The table lists the maximum zone-centre phonon frequency without LO shift, minimum optical phonon frequency and volume per atom of 10 crystals of three elements, calculated with PBE in VASP.

| crystal | max. phonon at Γ, no LO shift (cm⁻¹) | min. optical phonon at Γ (cm⁻¹) | volume per atom (Å³) |
|---|---|---|---|
| AlGaO3 (I4/mcm) | 1151.9 | -334 | 9.755 |
| SrSnS3 (P6_3mc) | 341.1 | -127 | 26.575 |
| InBSb2 (P-4m2) | 474.2 | 42 | 26.498 |
| K2CuAs (Cmcm) | 264.1 | 62 | 28.820 |
| Zr3GeO8 (Pmmm) | 799.9 | 67 | 12.360 |
| LaAl3Pt (I4mm) | 327.8 | 75 | 20.590 |
| NbSiC2 (P3m1) | 760.0 | 84 | 12.388 |
| LaLuO3 (P3m1) | 511.7 | 94 | 14.714 |
| Al7InN8 (Pm) | 803.7 | 104 | 11.245 |
| CrWSi4 (Cmmm) | 452.2 | 180 | 12.917 |

As a tendency, a larger volume per atom goes with a lower maximum zone-centre phonon frequency without LO shift. A few crystals may depart from it. An exception can be seen in SrSnS3 and LaAl3Pt. With a volume per atom of 26.575 Å³ against 20.590 Å³, SrSnS3 has the larger volume per atom, and still its maximum zone-centre phonon frequency without LO shift is higher: 341.1 cm⁻¹ against 327.8 cm⁻¹ for LaAl3Pt. If we take only the 3 crystals that contain oxygen, the mean volume per atom is 12.276 Å³. The crystals outside this group give a mean of 19.862 Å³. The densities are slightly too low as a rule, since PBE usually gives volumes slightly larger than measured. Negative entries in the phonon table are the way imaginary frequencies are written. Where one appears, the structure is not stable as given.